Crystals that contain mercury: calculated band gap, elastic constant C11 and elastic constant C12

For 6 crystals that contain mercury, the band gap, elastic constant C11 and elastic constant C12 were calculated with vdW-DF-C09 in SIESTA 5.4.2. The values are collected in the following table.

| crystal | structure | band gap (eV) | C11 (GPa) | C12 (GPa) |
|---|---|---|---|---|
| Cs2HgSe | Heusler | 1.84 | 29.82 | 22 |
| HgSe | zinc blende | 0.00 | 60.13 | 50 |
| Cs2HgS | Heusler | 1.82 | 30.21 | 23 |
| HgCl2 | R-3m | 2.16 | 53.24 | 28 |
| MgHgO2 | R-3m | 1.69 | 142.85 | 47 |
| Cs2HgTe | Heusler | 1.96 | 25.51 | 19 |

In general, a larger band gap goes with a lower elastic constant C12, although the trend is not strict. The trend does not hold for HgCl2 and Cs2HgSe. Although the band gap of HgCl2 is larger, at 2.16 eV compared with 1.84 eV, its elastic constant C12 is higher: 28 GPa against 22 GPa. The series Cs2HgS 1.82 eV, Cs2HgSe 1.84 eV, Cs2HgTe 1.96 eV differs in only one element, taken from successive rows of the same group. The band gap rises at each step. Of all entries, HgCl2 shows the largest band gap and HgSe the smallest, with values of 2.16 eV and 0.00 eV.